Table of density and mean nearest-neighbour distance for crystals that contain selenium

For 16 crystals that contain selenium, the table gives the density and mean nearest-neighbour distance as calculated with Stillinger-Weber in LAMMPS 22 Jul 2025. The column of mean atomic mass needs no calculation. We read it off the formula.

```json
[
  {"crystal": "Zn3Hg3Te5Se", "structure": "P31m", "density (g/cm³)": 7.04, "mean atomic mass (u)": 126.2, "mean nearest-neighbour distance (Å)": 2.6248},
  {"crystal": "CdHg2Se3", "structure": "P3m1", "density (g/cm³)": 7.42, "mean atomic mass (u)": 125.1, "mean nearest-neighbour distance (Å)": 2.6266},
  {"crystal": "Cd4Te3Se", "structure": "I-42m", "density (g/cm³)": 5.86, "mean atomic mass (u)": 113.9, "mean nearest-neighbour distance (Å)": 2.7043},
  {"crystal": "CdHg2SeS2", "structure": "Cmc2_1", "density (g/cm³)": 7.00, "mean atomic mass (u)": 109.4, "mean nearest-neighbour distance (Å)": 2.5472},
  {"crystal": "Zn2CdHgTe2Se2", "structure": "Cmm2", "density (g/cm³)": 6.35, "mean atomic mass (u)": 107.1, "mean nearest-neighbour distance (Å)": 2.5681},
  {"crystal": "Cd6Te3Se2S", "structure": "Pm", "density (g/cm³)": 5.72, "mean atomic mass (u)": 103.9, "mean nearest-neighbour distance (Å)": 2.6400},
  {"crystal": "Cd3TeSe2", "structure": "Cm", "density (g/cm³)": 5.81, "mean atomic mass (u)": 103.8, "mean nearest-neighbour distance (Å)": 2.6456},
  {"crystal": "ZnCd2HgSe4", "structure": "Pm", "density (g/cm³)": 6.32, "mean atomic mass (u)": 100.8, "mean nearest-neighbour distance (Å)": 2.5420},
  {"crystal": "Zn2CdHgSe4", "structure": "P-42m", "density (g/cm³)": 6.25, "mean atomic mass (u)": 95.0, "mean nearest-neighbour distance (Å)": 2.5101},
  {"crystal": "Zn4CdTe3Se2", "structure": "Cm", "density (g/cm³)": 5.64, "mean atomic mass (u)": 91.5, "mean nearest-neighbour distance (Å)": 2.5558},
  {"crystal": "ZnCd3Se4", "structure": "Amm2", "density (g/cm³)": 5.65, "mean atomic mass (u)": 89.8, "mean nearest-neighbour distance (Å)": 2.5398},
  {"crystal": "Cd3SeS2", "structure": "P31m", "density (g/cm³)": 5.16, "mean atomic mass (u)": 80.1, "mean nearest-neighbour distance (Å)": 2.5398},
  {"crystal": "Zn2CdSe3", "structure": "Cm", "density (g/cm³)": 5.47, "mean atomic mass (u)": 80.0, "mean nearest-neighbour distance (Å)": 2.4776},
  {"crystal": "Zn3CdSe2S2", "structure": "Cmm2", "density (g/cm³)": 4.88, "mean atomic mass (u)": 66.3, "mean nearest-neighbour distance (Å)": 2.4155},
  {"crystal": "Zn2SeS", "structure": "Ima2", "density (g/cm³)": 4.68, "mean atomic mass (u)": 60.4, "mean nearest-neighbour distance (Å)": 2.3843},
  {"crystal": "Zn4SeS3", "structure": "P-43m", "density (g/cm³)": 4.36, "mean atomic mass (u)": 54.6, "mean nearest-neighbour distance (Å)": 2.3736}
]
```

The density is highest for CdHg2Se3 and lowest for Zn4SeS3: 7.42 g/cm³ against 4.36 g/cm³. Crystals with a higher mean atomic mass mostly have a higher density as well. Cd6Te3Se2S and Zn2CdHgSe4 break the tendency. The mean atomic mass is higher for Cd6Te3Se2S (103.9 u, against 95.0 u), while the density is lower for Cd6Te3Se2S (5.72 g/cm³, against 6.25 g/cm³). Density divides the mean atomic mass by the volume per atom. For Cd6Te3Se2S the volume is 30.2 Å³, for Zn2CdHgSe4 it is 25.2 Å³. This larger volume is why Cd6Te3Se2S is the less dense of the two, even with its heavier atoms. Another exception appears when we compare Cd4Te3Se with Zn2CdHgTe2Se2. Although Cd4Te3Se shows the higher mean atomic mass (113.9 u against 107.1 u for Zn2CdHgTe2Se2), its density is lower, with 5.86 g/cm³ against 6.35 g/cm³. Cd4Te3Se has heavier atoms, yet it is the less dense of the two. The reason is that its atoms take up more room, 32.3 Å³ against 28.0 Å³ for Zn2CdHgTe2Se2. Density is the mean atomic mass divided by the volume per atom, so the extra volume outweighs the extra mass. The 6 crystals that contain mercury have a mean density of 6.73 g/cm³, while the others average 5.32 g/cm³.